Here we have 15 crystals of four elements, and for each one the minimum optical phonon frequency, formation energy, volume per atom and maximum zone-centre phonon frequency without LO shift were calculated with MACE-MPA-0, using MACE.

<table>
<tr><th>crystal</th><th>min. optical phonon at Γ (cm⁻¹)</th><th>formation energy (eV/atom)</th><th>volume per atom (Å³)</th><th>max. phonon at Γ, no LO shift (cm⁻¹)</th></tr>
<tr><td>NbSi2GeO8 (Pm)</td><td>138</td><td>-2.4260</td><td>9.562</td><td>848.63</td></tr>
<tr><td>Lu2ScAlO6 (C2/m)</td><td>-78</td><td>-3.5465</td><td>11.287</td><td>691.14</td></tr>
<tr><td>Sc4In2BN7 (Imm2)</td><td>-571</td><td>-0.7788</td><td>11.586</td><td>622.16</td></tr>
<tr><td>ScZnAuO4 (R3m)</td><td>-134</td><td>-1.6555</td><td>13.045</td><td>524.09</td></tr>
<tr><td>Co2Ni2SiGe3 (Pm)</td><td>112</td><td>-0.3331</td><td>13.060</td><td>332.67</td></tr>
<tr><td>LuGaIn2O6 (P-6m2)</td><td>60</td><td>-2.2510</td><td>13.182</td><td>637.43</td></tr>
<tr><td>Mg2HfSnO6 (P4/mmm)</td><td>-215</td><td>-2.1999</td><td>13.188</td><td>849.49</td></tr>
<tr><td>SrSc2SnO6 (R32)</td><td>-176</td><td>-2.8175</td><td>13.445</td><td>702.95</td></tr>
<tr><td>InAgSnO4 (Pmc2_1)</td><td>50</td><td>-1.2788</td><td>13.596</td><td>576.70</td></tr>
<tr><td>InCo3CuAg (P3m1)</td><td>68</td><td>0.3648</td><td>13.904</td><td>216.25</td></tr>
<tr><td>InBiC3N6 (R3c)</td><td>51</td><td>0.0317</td><td>15.978</td><td>2256.79</td></tr>
<tr><td>HfTaNbRu3 (P4mm)</td><td>50</td><td>-0.4320</td><td>16.433</td><td>177.22</td></tr>
<tr><td>AgSbSO (P3m1)</td><td>-133</td><td>-0.3005</td><td>19.692</td><td>730.19</td></tr>
<tr><td>LaGdRu6Sn4 (P6/mmm)</td><td>-77</td><td>-0.1535</td><td>19.958</td><td>266.61</td></tr>
<tr><td>Rb4CoAuC4 (P-3m1)</td><td>48</td><td>0.1067</td><td>26.110</td><td>1742.82</td></tr>
</table>

Looking across the table, a higher formation energy tends to come with a larger volume per atom. An exception is Sc4In2BN7: its formation energy is higher than that of SrSc2SnO6 (-0.7788 eV/atom against -2.8175 eV/atom), yet its volume per atom is smaller (11.586 Å³ against 13.445 Å³). InCo3CuAg comes out with the highest formation energy in the table, 0.3648 eV/atom, while Lu2ScAlO6 has the lowest, -3.5465 eV/atom. Keep in mind that the table lists imaginary frequencies as negative ones. Whenever one appears, the structure is unstable in the form we gave it.